Maximum atomic spin moment and gap between filled and empty levels of point defects in crystals that contain germanium

Here we have 14 point defects in crystals that contain germanium, and for each one the table lists the maximum atomic spin moment and gap between filled and empty levels, which we calculated with r2SCAN+rVV10 in VASP. The structures weren't relaxed again. They had been relaxed with PBE before.

| crystal | crystal structure | defect | max. spin moment of an atom (μB) | gap between filled and empty levels (eV) |
|---|---|---|---|---|
| Y2SiGeO7 | Cm | N-doped, cell of 33 atoms | 0.6 | 1.78 |
| Hf3Ge3N8 | R3 | C-doped, cell of 28 atoms | 0.4 | 1.40 |
| Ge3N4 | P31c | C-doped, cell of 28 atoms | 0.4 | 0.96 |
| Si3GeO8 | C2/m | Ag-doped, cell of 36 atoms | 0.4 | 0.58 |
| Si5GeN8 | Pm | Bi-doped, cell of 42 atoms | 0.2 | 0.55 |
| Si3GeC4 | P-43m | Li-doped, cell of 32 atoms | 0.3 | 0.51 |
| GeO2 | P4_2/mnm | P-doped, cell of 24 atoms | 0.4 | 0.41 |
| Si2GeN4 | Cc | Bi-doped, cell of 28 atoms | 0.2 | 0.32 |
| HfSiGe2O8 | P2 | Ge vacancy (site 1 of 2), cell of 23 atoms | 0.6 | 0.02 |
| ZnGeN2 | P3m1 | C-doped, cell of 36 atoms | 0.2 | 0.00 |
| Hf3GeO8 | P-43m | Hf vacancy, cell of 23 atoms | 0.6 | 0.00 |
| SiGe5N8 | I-4 | 20% Ga | 0.1 | 0.00 |
| SiGeO4 | Pnc2 | Ga-doped, cell of 24 atoms | 0.1 | 0.00 |
| Hf2GeSnO8 | Cmm2 | Hf vacancy (site 2 of 2), cell of 23 atoms | 0.7 | 0.00 |

For maximum atomic spin moment and gap between filled and empty levels, there's no clear pattern across the table.